For 13 point defects in crystals that contain selenium, distance to the site's neighbours and substitution energy were calculated with PBEsol, using VASP 6.6.1.

```
crystal      crystal structure                             defect  mean distance to neighbours (Å)  substitution energy (eV)
MgSe                 rock salt         Sb-doped, cell of 32 atoms                            2.826                     3.362
Al2TeSe                      –  Sb-doped, sheet, cell of 36 atoms                            2.638                     2.150
GaAgSeS                    P-4         Hg-doped, cell of 32 atoms                            2.519                     2.119
La3CuGeSe7                P6_3         As-doped, cell of 24 atoms                            2.326                     2.032
In2CdSe4                 P-42m         Au-doped, cell of 28 atoms                            2.565                     1.976
ZnCd2HgSe3S                 Pm         As-doped, cell of 32 atoms                            2.522                     1.558
Pb4Se3S                   R-3m         As-doped, cell of 32 atoms                            2.961                     1.517
Cd4Te3Se                   R3m         Ag-doped, cell of 32 atoms                            2.676                     1.427
ZnCd5Te5Se                P3m1         As-doped, cell of 36 atoms                            2.571                     1.328
Cd4TeSeS2                 Pmm2         Cl-doped, cell of 32 atoms                            2.772                     0.298
Ag2Se               P2_12_12_1         Te-doped, cell of 24 atoms                            2.799                     0.138
Cu2ZnSnSe4               I-42m          S-doped, cell of 32 atoms                            2.338                    -0.205
Zn2GaCuSe4               I-42m         Mg-doped, cell of 32 atoms                            2.560                    -0.554
```

Of all crystals here, As-doped Pb4Se3S has the largest distance to the site's neighbours and As-doped La3CuGeSe7 the smallest. The substitution energy does not follow the distance to the site's neighbours in any clear way here. Averaged over the 3 crystals that contain copper, the distance to the site's neighbours is 2.408 Å. The remaining crystals average 2.685 Å. The defects are neutral. Their energies refer to atoms exchanged with the pure elements.